# Calculated longitudinal speed of sound and elastic constant C11 of crystals that contain selenium

All longitudinal speed of sound and elastic constant C11 values in the following table come from Stillinger-Weber calculations in LAMMPS 22 Jul 2025. The table covers 12 crystals that contain selenium.

| crystal | longitudinal speed of sound (km/s) | C11 (GPa) |
|---|---|---|
| Zn8Se3S5 (P3m1) | 5.22 | 123.5 |
| Zn4TeSe2S (P-42m) | 4.85 | 108.3 |
| Zn4HgSe2S3 (R3m) | 4.60 | 110.1 |
| Cd5HgSeS5 (P3m1) | 4.47 | 111.7 |
| Cd3HgSeS3 (P3m1) | 4.29 | 108.6 |
| Cd3Hg2SeS4 (I-4m2) | 4.09 | 106.2 |
| Zn2Hg3Se2S3 (R3m) | 3.98 | 110.6 |
| ZnCd2HgSe4 (P3m1) | 3.81 | 99.6 |
| Hg7Se2S5 (I-4m2) | 3.44 | 96.0 |
| HgSe (zinc blende) | 3.05 | 70.5 |
| Hg4TeSe2S (P3m1) | 3.01 | 72.6 |
| Hg3TeSeS (P3m1) | 3.00 | 71.0 |

A higher elastic constant C11 tends to come with a higher longitudinal speed of sound here, although the pattern is not strict. Among the exceptions I count Zn2Hg3Se2S3 and Zn4TeSe2S. Here the crystal with the higher elastic constant C11, Zn2Hg3Se2S3 (110.6 GPa against 108.3 GPa), has the lower longitudinal speed of sound (3.98 km/s against 4.85 km/s). No crystal in the table has an elastic constant C11 above that of Zn8Se3S5 (123.5 GPa) or below that of HgSe (70.5 GPa).